The table below lists the change in volume per atom, maximum gap near the Fermi level and distance to the site's neighbours of 11 point defects in crystals that contain selenium, all calculated with HSE06 in the unnamed code.

| crystal | crystal structure | defect | change in volume (%) | max. gap near the Fermi level (eV) | mean distance to neighbours (Å) |
|---|---|---|---|---|---|
| MgSe | zinc blende | Cd-doped, cell of 54 atoms | 0.346 | 3.48 | 2.6504 |
| LaGaSe2O | Pca2_1 | Zn-doped, cell of 40 atoms | -0.562 | 2.55 | 2.4531 |
| BaAl2Se2S2 | Cccm | 6.25% As | 0.117 | 2.48 | 2.4604 |
| InAg2BSe4 | I-4 | Ti-doped, cell of 32 atoms | -1.077 | 1.57 | 2.4868 |
| GeSe2 | I-42d | I-doped, cell of 48 atoms | 2.466 | 1.42 | 2.6916 |
| GaCuSe2 | I-42d | O-doped, cell of 40 atoms | -1.758 | 1.33 | 2.3268 |
| Cd3Hg2SeS4 | I-4m2 | Zn-doped, cell of 30 atoms | -1.615 | 1.03 | 2.3791 |
| InCuSe2 | I-42d | 10% Be | -0.243 | 0.78 | 2.2868 |
| CdHg2Se2S | Cmc2_1 | Te-doped, cell of 36 atoms | 1.815 | 0.50 | 2.7826 |
| Ag2HgSiTe2Se2 | C2 | Al-doped, cell of 32 atoms | -0.601 | 0.48 | 2.5987 |
| Sn3Pb3Se5S | P3m1 | Bi-doped, cell of 48 atoms | -0.106 | 0.23 | 2.9286 |

The distance to the site's neighbours and the change in volume per atom broadly rise together: the crystals with a larger distance to the site's neighbours are, for the most part, those with a larger change in volume per atom. Compare Ti-doped InAg2BSe4 with InCuSe2 with 10% Be. The distance to the site's neighbours of Ti-doped InAg2BSe4 is larger (2.4868 Å against 2.2868 Å), while its change in volume per atom is smaller (-1.077 % against -0.243 %). Looking down the distance to the site's neighbours column, the values run from 2.2868 Å for InCuSe2 with 10% Be up to 2.9286 Å for Bi-doped Sn3Pb3Se5S.